### Substitution energy and distance to the site's neighbours of point defects in crystals that contain ruthenium

Below you will find 7 point defects in crystals that contain ruthenium, together with their substitution energy and distance to the site's neighbours. These numbers were calculated using SevenNet and SevenNet-l3i5.

\begin{tabular}{lrrrr}
\hline
crystal & crystal structure & defect & substitution energy (eV) & mean distance to neighbours (Å) \\
\hline
ZrRuP & P-62m & Au-doped, cell of 27 atoms & 1.498 & 2.850 \\
TiTaRu2 & P4/mmm & Nb-doped, cell of 32 atoms & 1.435 & 2.724 \\
TaRuSb & half-Heusler & W-doped, cell of 24 atoms & 1.812 & 2.715 \\
NiRuSi & Pm & Mn-doped, cell of 24 atoms & 0.241 & 2.637 \\
NiPd2RuGe2 & P-4m2 & Mn-doped, cell of 24 atoms & -0.124 & 2.522 \\
LaRu2P2 & I4/mmm & Cu-doped, cell of 25 atoms & 0.919 & 2.384 \\
CaRuO3 & P6\_322 & Y-doped, cell of 30 atoms & -1.948 & 2.289 \\
\hline
\end{tabular}

The substitution energy ranges from -1.948 eV for Y-doped CaRuO3 up to 1.812 eV for W-doped TaRuSb. There is a tendency here: the larger the distance to the site's neighbours, the higher the substitution energy. It does not hold for every pair. Not every pair follows this. The substitution energy of Au-doped ZrRuP (1.498 eV) is lower than that of W-doped TaRuSb (1.812 eV), even though Au-doped ZrRuP has a larger distance to the site's neighbours, 2.850 Å against 2.715 Å.